Point defects in crystals that contain selenium: calculated defect formation energy and gap between filled and empty levels

We calculated the defect formation energy and gap between filled and empty levels of 9 point defects in crystals that contain selenium with PBE+D3(BJ), using GPAW, and the results are collected in the table.

| crystal | crystal structure | defect | defect formation energy (eV) | gap between filled and empty levels (eV) |
|---|---|---|---|---|
| W2Mo2TeSe7 | Pm | Te-on-Se antisite (site 6 of 7), cell of 24 atoms | 0.79 | 0.68 |
| Ga4Se3S | P3m1 | S-on-Se antisite (site 2 of 3), +2% biaxial strain in the (0001) plane, cell of 32 atoms | -0.27 | 0.50 |
| Mo2TeSe3 | P3m1 | Te-on-Se antisite (site 3 of 3), cell of 24 atoms | 0.65 | 0.46 |
| W4Se3S5 | Pm | S vacancy (site 2 of 5), cell of 23 atoms | 3.70 | 0.22 |
| HfSnSe2S2 | P3m1 | Sn-on-Se antisite (next to 3 Sn), cell of 24 atoms | 1.16 | 0.09 |
| ZrSnSe4 | P-3m1 | Sn-on-Zr antisite, cell of 24 atoms | 3.41 | 0.00 |
| GaSe | R3m | Ga-on-Se antisite (site 1 of 2), cell of 52 atoms | 4.23 | 0.00 |
| Mo4TeSe4S3 | Pm | Mo vacancy (next to 3 S, 1 Se and 2 Te), cell of 23 atoms | 4.61 | 0.00 |
| WMoSeS3 | P3m1 | Mo vacancy (next to 3 S and 3 Se), cell of 35 atoms | 5.75 | 0.00 |

- The 3 crystals that contain tellurium have a mean gap between filled and empty levels of 0.38 eV, the others one of 0.14 eV.
- On the whole, crystals with a higher defect formation energy have a smaller gap between filled and empty levels, though there are exceptions.
- The tendency does not always hold. For the Te-on-Se antisite in W2Mo2TeSe7 the defect formation energy is 0.79 eV, for the S-on-Se antisite in Ga4Se3S it is -0.27 eV. The gap between filled and empty levels of the Te-on-Se antisite in W2Mo2TeSe7 is 0.68 eV, which is larger than the 0.50 eV of the S-on-Se antisite in Ga4Se3S.